# Worked example: surface energy, electron affinity, ionisation energy and band gap of films with (11-20) faces

We start from 11 films with (11-20) faces. For each of them the table gives the surface energy, electron affinity, ionisation energy and band gap, calculated at the PBEsol level with Quantum ESPRESSO.

| crystal | crystal structure | film | surface energy (J/m²) | electron affinity (eV) | ionisation energy (eV) | band gap (eV) |
|---|---|---|---|---|---|---|
| La2O3(11-20) | P-3m1 | 9.8 Å | 1.11 | 1.21 | 3.90 | 2.7 |
| GaAs(11-20) | wurtzite | 4.0 Å | 0.53 | 3.78 | 5.51 | 1.7 |
| HgPbTeS(11-20) | R3m | 4.8 Å | 0.23 | 3.50 | 5.21 | 1.7 |
| MgZnHgTe3(11-20) | P3m1 | 11.2 Å | 0.26 | 3.97 | 5.21 | 1.2 |
| AgInTe2(11-20) | R3m | 4.6 Å | 0.21 | 3.88 | 5.45 | 1.6 |
| GaInAsN(11-20) | P3m1 | 3.6 Å | 0.00 | 3.79 | 5.19 | 1.4 |
| GaSb(11-20) | wurtzite | 4.3 Å | 0.44 | 3.85 | 5.11 | 1.3 |
| Mg2Zn3S5(11-20) | R3m | 7.7 Å | 0.52 | 3.41 | 6.17 | 2.8 |
| Cs2BrCl(11-20) | R-3m | 10.0 Å | 0.18 | 1.34 | 5.37 | 4.0 |
| Ga4CdAs4S(11-20) | R3m | 8.0 Å | 0.61 | 3.94 | 5.16 | 1.2 |
| GaIn4Sb2P3(11-20) | R3m | 4.3 Å | 0.39 | 3.71 | 5.21 | 1.5 |

Compare the electron affinity with the band gap: where the first is larger, the second is usually smaller. AgInTe2(11-20) and GaInAsN(11-20) go against this. The electron affinity is larger for AgInTe2(11-20) (3.88 eV) than for GaInAsN(11-20) (3.79 eV), whereas the band gap of AgInTe2(11-20), 1.6 eV, is larger than that of GaInAsN(11-20), 1.4 eV. If we take only the 5 crystals that contain gallium, we find a mean band gap of 1.4 eV, compared with 2.3 eV for all others.